**Table of effective electron mass and minimum direct gap for crystals of space group R-3m**

The table lists effective electron mass and minimum direct gap for 11 crystals of space group R-3m, calculated with r2SCAN in VASP. Structures were relaxed beforehand with PBEsol. Mean atomic mass comes from the formula, not from the calculations.

\begin{tabular}{lrrr}
\hline
crystal & mean atomic mass (u) & electron mass (mₑ) & minimum direct gap (eV) \\
\hline
Sc2InBN4 & 33.95 & 0.61 & 2.39 \\
ScCuF4 & 30.75 & 0.60 & 1.16 \\
YAl4N5 & 26.69 & 0.52 & 1.68 \\
ZnGeN2 & 41.51 & 0.35 & 1.53 \\
Sc4AlN5 & 27.68 & 0.29 & 1.71 \\
YGa4N5 & 43.78 & 0.28 & 1.24 \\
KNa4LiSb2 & 47.69 & 0.14 & 1.03 \\
Mg2Ga3InO8 & 35.76 & 0.29 & 3.36 \\
Sc2Al2GaN5 & 28.36 & 0.43 & 2.00 \\
Si3Ge3N8 & 29.59 & 0.37 & 3.33 \\
YIn4N5 & 61.82 & 0.13 & 1.01 \\
\hline
\end{tabular}

A larger effective electron mass tends to go with a lower mean atomic mass in this set. The trend breaks for Sc2InBN4 and Sc4AlN5. Although the effective electron mass of Sc2InBN4 is larger, at 0.61 mₑ against 0.29 mₑ, its mean atomic mass of 33.95 u is higher than the 27.68 u of Sc4AlN5. ScCuF4 is another exception. Its effective electron mass is larger than that of Sc2Al2GaN5 (0.60 mₑ against 0.43 mₑ), yet its mean atomic mass is higher than that of Sc2Al2GaN5 (30.75 u against 28.36 u). Mean effective electron mass: 0.48 mₑ for the 4 entries that contain scandium, 0.30 mₑ for the rest. Effective electron mass down the group, one element varied: YAl4N5 0.52 mₑ, YGa4N5 0.28 mₑ, YIn4N5 0.13 mₑ. Each step is a decrease. Sc2InBN4 has the largest effective electron mass in the table, 0.61 mₑ, and YIn4N5 the smallest, 0.13 mₑ.